For 11 crystals that contain selenium, the formation energy and shear modulus below were calculated with r2SCAN using the unnamed plane-wave code.

| crystal | structure | formation energy (eV/atom) | shear modulus (GPa) |
|---|---|---|---|
| Ni2SeS | P-6m2 | -0.296 | 12.13 |
| CdSe | wurtzite | -0.764 | 14.86 |
| GeSn2Te2Se2 | C2/m | -0.189 | 16.89 |
| ZnCd5SeS5 | P31m | -0.832 | 18.63 |
| In2Cu2TeSeS2 | P1 | -0.509 | 23.41 |
| InCuSeS | Pm | -0.603 | 25.14 |
| In2Cu2SeS3 | C2 | -0.632 | 26.27 |
| ZnSe | R3m | -0.845 | 29.68 |
| Lu4SeS3 | Pm-3m | -1.998 | 43.49 |
| Ti5Se4 | I4/m | -1.186 | 44.88 |
| ZrSe | NiAs type | -1.455 | 71.79 |

Crystals with a higher shear modulus mostly have a lower formation energy. In2Cu2TeSeS2 and CdSe run against the tendency. In2Cu2TeSeS2 has the higher shear modulus, 23.41 GPa against 14.86 GPa, yet the higher formation energy, -0.509 eV/atom against -0.764 eV/atom. The highest shear modulus belongs to ZrSe (71.79 GPa), the lowest shear modulus to Ni2SeS (12.13 GPa).